Calculated change in volume per atom, substitution energy and distance to the site's neighbours of point defects in crystals that contain indium

Each row gives the calculated change in volume per atom, substitution energy and distance to the site's neighbours of one of 9 point defects in crystals that contain indium (r2SCAN, GPAW).

| crystal | crystal structure | defect | change in volume (%) | substitution energy (eV) | mean distance to neighbours (Å) |
|---|---|---|---|---|---|
| AlGaInAs3 | Pm | Pb-doped, cell of 24 atoms | 3.621 | 1.9 | 2.7578 |
| GaIn2Sb2As | P3m1 | Sn-doped, cell of 24 atoms | -0.196 | 0.8 | 2.7239 |
| GaInSe3 | R32 | Zn-doped, cell of 30 atoms | 0.095 | 0.7 | 2.6788 |
| Al4GaInAs6 | C222 | Sb-doped, cell of 24 atoms | 2.127 | 0.9 | 2.6148 |
| InAgS2 | I-42d | Mg-doped, cell of 32 atoms | 0.672 | -1.6 | 2.4871 |
| Al2In2AsP3 | Pm | Si-doped, cell of 32 atoms | -0.205 | 2.0 | 2.4840 |
| InCuSe2 | I-42d | Pt-doped, cell of 32 atoms | 0.685 | 1.5 | 2.4835 |
| AlGaIn2As4 | P3m1 | Zn-doped, cell of 32 atoms | -0.456 | 1.1 | 2.4798 |
| InP | zinc blende | Ir-doped, cell of 32 atoms | -1.815 | 1.9 | 2.2841 |

The largest distance to the site's neighbours belongs to Pb-doped AlGaInAs3 (2.7578 Å), the smallest to Ir-doped InP (2.2841 Å). Crystals with a larger distance to the site's neighbours mostly have a larger change in volume per atom as well. Compare Sn-doped GaIn2Sb2As and Pt-doped InCuSe2: the distance to the site's neighbours is 2.7239 Å against 2.4835 Å, so larger for Sn-doped GaIn2Sb2As, but the change in volume per atom of Sn-doped GaIn2Sb2As, -0.196 %, is smaller than the 0.685 % of Pt-doped InCuSe2. The 5 crystals that contain gallium have a mean distance to the site's neighbours of 2.6510 Å, the others one of 2.4347 Å. All defects are neutral. Energies refer to exchange of atoms with the pure elements.